Calculated minimum direct gaps of crystals of space group P4_2/mnm

I run HSE06@PBE calculations in GPAW 26.7.0 for 7 crystals of space group P4_2/mnm, and the table shows the resulting minimum direct gaps. For the structures, I rely on relaxations done with PBEsol before the present calculations. I include the mean atomic mass for comparison, but it comes straight from the formula, not from the calculations.

| crystal | mean atomic mass (u) | minimum direct gap (eV) |
|---|---|---|
| ZnS | 48.7 | 3.521 |
| Be3B2O6 | 13.2 | 9.935 |
| ZnF2 | 34.5 | 6.098 |
| MgF2 | 20.8 | 9.342 |
| ZnSe | 72.2 | 2.484 |
| ZnO | 40.7 | 2.565 |
| ZnSb2O6 | 45.0 | 2.570 |

On the whole, the minimum direct gap falls as the mean atomic mass rises: where the mean atomic mass is higher, the minimum direct gap tends to be smaller. Compare ZnS with ZnO. The mean atomic mass is 48.7 u for ZnS and 40.7 u for ZnO. The minimum direct gap is 3.521 eV and 2.565 eV. So ZnS has the higher mean atomic mass and yet the larger minimum direct gap. With one element going down a group (ZnO 2.565 eV, ZnS 3.521 eV, ZnSe 2.484 eV), the minimum direct gap changes direction along the way. Of all the crystals here, Be3B2O6 comes out with the largest minimum direct gap (9.935 eV), while ZnSe has the smallest (2.484 eV).